Crystals of four elements: effective electron mass and band gap

For 7 crystals of four elements I ran r2SCAN calculations in VASP. The table shows the resulting effective electron mass and band gap. I took the crystal structures from an earlier relaxation with PBE and did not relax them again. I didn't compute the mean atomic mass. It is simply worked out from the formula.

| crystal | structure | mean atomic mass (u) | electron mass (mₑ) | band gap (eV) |
|---|---|---|---|---|
| CsRbTiCl6 | F-43m | 53 | 3.37 | 2.521 |
| Ba3Ti2SnO9 | P4/mmm | 51 | 0.71 | 2.099 |
| CoCuSeO | R3m | 54 | 0.57 | 0.837 |
| YInSi2O7 | C2 | 34 | 0.47 | 4.091 |
| MgZnIn4O8 | F-43m | 48 | 0.23 | 2.021 |
| Al2Ga2SbAs3 | Pm | 67 | 0.08 | 0.602 |
| Cd3Hg2SeS4 | R3m | 95 | 0.06 | 0.352 |

The mean atomic mass and the band gap run against each other fairly well: a higher mean atomic mass mostly means a smaller band gap, with some exceptions. It doesn't hold for every pair. For CsRbTiCl6 I get a mean atomic mass of 53 u and a band gap of 2.521 eV, for MgZnIn4O8 a mean atomic mass of 48 u and a band gap of 2.021 eV, so CsRbTiCl6 has the higher mean atomic mass but its band gap is larger. Of all the entries, YInSi2O7 comes out with the largest band gap (4.091 eV), while the smallest band gap belongs to Cd3Hg2SeS4 (0.352 eV). The mean atomic mass of CsRbTiCl6 (53 u) is very close to that of CoCuSeO (54 u). Their band gap is not: I get 2.521 eV and 0.837 eV. Averaged over the 4 crystals that contain oxygen, the band gap is 2.262 eV. For the rest it is 1.158 eV.